## Crystals that contain indium: density and volume per atom

The table lists the density and volume per atom of 12 crystals that contain indium, calculated with WC in SIESTA. Unlike the other columns, the mean atomic mass was not calculated but taken from the formula.

```
crystal      structure  density (g/cm³)  mean atomic mass (u)  volume per atom (Å³)
ScInSiGeO7          P1             4.58                  33.9                 12.27
NaInO           P4/mmm             5.06                  51.3                 16.83
GaIn4Sb2P3         R3m             5.06                  86.5                 28.38
AlInSbN           P3m1             5.29                  69.4                 21.78
GaInAs2           P3m1             5.34                  83.6                 26.02
ScGa2InSe6          R3             5.50                  77.3                 23.36
MgIn2Sb             Cm             5.99                  93.9                 26.02
GaInTe2           I222             6.24                 109.9                 29.28
GaInN2            P3m1             6.46                  53.1                 13.66
LaIn3       Cu3Au type             7.62                 120.8                 26.32
GaInBi2O6        P-6m2             7.90                  69.8                 14.69
InNi2         P6_3/mmc             9.48                  77.4                 13.56
```

Crystals with a higher mean atomic mass tend to have a larger volume per atom as well. InNi2 and NaInO run against this tendency. InNi2 has the higher mean atomic mass of the two (77.4 u against 51.3 u), yet its volume per atom is smaller (13.56 Å³ against 16.83 Å³). The largest volume per atom in the table belongs to GaInTe2, at 29.28 Å³, and the smallest volume per atom to ScInSiGeO7, at 12.27 Å³.